This page collects calculated formation energy and maximum atomic spin moment for 11 crystals that contain iron. The calculations used PBEsol as implemented in VASP.

| crystal | formation energy (eV/atom) | max. spin moment of an atom (μB) |
|---|---|---|
| Fe5Ni4Pt3 (Pm) | -0.12 | 2.80 |
| AlFe6Ge2 (P-62m) | -0.11 | 2.14 |
| MnFePdPt (Pmm2) | -0.11 | 3.54 |
| FeCo6Pt (Cmcm) | 0.00 | 2.59 |
| MnFe3Co10 (P3m1) | 0.04 | 2.14 |
| AlInFe4B4 (Cmmm) | -0.29 | 1.15 |
| FeNiB2 (Imma) | -0.39 | 0.81 |
| FeCo2Ni2W3 (Cmm2) | 0.03 | 1.87 |
| Fe2SeS (C2/m) | -0.16 | 1.74 |
| Lu2FeCoC2 (Pmmm) | -0.33 | 1.24 |
| TiFeNiO5 (Amm2) | -1.78 | 1.23 |

Of all entries, MnFe3Co10 reaches the highest formation energy with 0.04 eV/atom, while TiFeNiO5 stays at -1.78 eV/atom, the lowest value listed. The formation energy and the maximum atomic spin moment tend to rise together: where the formation energy is higher, the maximum atomic spin moment is usually larger. An exception appears with FeCo2Ni2W3, whose formation energy of 0.03 eV/atom exceeds that of Fe5Ni4Pt3 (-0.12 eV/atom). Its maximum atomic spin moment, 1.87 μB, is nevertheless smaller than that of Fe5Ni4Pt3, 2.80 μB.